## Films with (10-11) faces: work function and mean nearest-neighbour distance

The 16 films with (10-11) faces in the table below are compared by their work function and mean nearest-neighbour distance. Every entry is a calculated value, obtained with PBEsol as implemented in the unnamed plane-wave code.

```
crystal             crystal structure                     film  work function (eV)  mean nearest-neighbour distance (Å)
Mo10S2O13(10-11)                    –   10 Å, S at the surface               5.507                                 2.03
HfB2(10-11)                         –  15 Å, Hf at the surface               4.361                                 2.01
Ni2Cu3(10-11)                    R-3m                    6.4 Å               4.808                                 2.41
BaSi2(10-11)                   P6/mmm                   14.5 Å               3.224                                 2.68
Zr2TaB6(10-11)                      –  13 Å, Ta at the surface               4.612                                 2.01
Zr2Hf5B14(10-11)                    –  15 Å, Zr at the surface               4.121                                 2.01
GeBi2Te2Se2(10-11)               R-3m                    7.1 Å               4.834                                 2.76
Pt3Ru2(10-11)                    R-3m                    7.0 Å               5.324                                 2.58
Ag(10-11)                    P6_3/mmc                    9.0 Å               4.509                                 2.82
AlGa8Ni6(10-11)                   R-3                   11.1 Å               4.618                                 2.37
Ni3Au2(10-11)                    R-3m                    4.7 Å               5.140                                 2.44
Ag4Te3(10-11)                    R-3m                    3.6 Å               5.391                                 2.63
In3Au2Sn(10-11)                  R-3m                    8.0 Å               4.165                                 2.78
Ti3Sn(10-11)                 P6_3/mmc                    6.9 Å               3.543                                 2.68
NbB2(10-11)                    P6/mmm                   12.5 Å               4.437                                 1.97
SiC4(10-11)                      R-3m                    4.8 Å               4.905                                 1.52
```

Knowing the mean nearest-neighbour distance of one of these crystals says little about its work function.